# Crystals that contain palladium: mean nearest-neighbour distance and formation energy

We calculated the mean nearest-neighbour distance and formation energy of 13 crystals that contain palladium with PBE in VASP 6.6.1, and the results are listed below. We did not calculate the mean atomic mass. It is simply worked out from the chemical formula.

```
crystal,structure,mean nearest-neighbour distance (Å),formation energy (eV/atom),mean atomic mass (u)
MnNiPd2O4,C2/m,1.9606,-0.962,49
NiPd2Si6,I4/mmm,2.4386,-0.242,49
CoPdSiGe,Pmm2,2.3980,-0.284,67
Fe3Pd,Cu3Au type,2.6370,0.068,68
CeGa6Pd,P4/mmm,2.6343,-0.476,83
Pd4C,Pm-3m,2.2326,0.229,88
Pd4Ir4Si7Ge,Pm,2.4288,-0.618,91
Pd2Ge,Pnma,2.4872,-0.511,95
SrPd,Cmcm,3.0055,-0.592,97
CuPdSn2,Pmma,2.7282,-0.244,102
PdTeSe,P3m1,2.6343,-0.309,104
PdPt,R-3m,2.7844,-0.037,151
HgPd,P4/mmm,2.8968,-0.154,154
```

The mean nearest-neighbour distance and the mean atomic mass mostly go up together in this table: a larger mean nearest-neighbour distance usually comes with a higher mean atomic mass. NiPd2Si6 goes against this: its mean nearest-neighbour distance is larger than that of Pd4C (2.4386 Å against 2.2326 Å), yet its mean atomic mass is lower (49 u against 88 u). No crystal here goes above the mean nearest-neighbour distance of SrPd, which is 3.0055 Å, or below that of MnNiPd2O4, which is 1.9606 Å.